# Computed effective hole mass and band gap for crystals that contain oxygen

We ran PBEsol calculations in Quantum ESPRESSO for 7 crystals that contain oxygen. The table shows the resulting effective hole mass and band gap. The band gaps here come from PBEsol. They are usually smaller than measured values.

| crystal | structure | hole mass (mₑ) | band gap (eV) |
|---|---|---|---|
| BaSO3 | Pnma | 3.309 | 4.49 |
| AlInSn2O6 | R3 | 2.243 | 1.15 |
| BaSi2O5 | C2/m | 2.271 | 3.60 |
| Y3NbO7 | Cmcm | 1.786 | 2.85 |
| Mg4CdO5 | I4/mmm | 0.613 | 1.34 |
| Sc2SeO2 | I4/mmm | 0.470 | 1.14 |
| ZrSi2GeO8 | Imm2 | 1.592 | 2.69 |

BaSO3 has the largest band gap, at 4.49 eV. Sc2SeO2 has the smallest band gap, at 1.14 eV. The effective hole mass and the band gap mostly go together: a larger effective hole mass usually means a larger band gap. Compare AlInSn2O6 and ZrSi2GeO8. AlInSn2O6 has a larger effective hole mass (2.243 mₑ, against 1.592 mₑ for ZrSi2GeO8), but a smaller band gap (1.15 eV, against 2.69 eV). The effective hole mass of AlInSn2O6 is 2.243 mₑ, close to the 2.271 mₑ of BaSi2O5. Yet the band gap is 1.15 eV for AlInSn2O6 and 3.60 eV for BaSi2O5.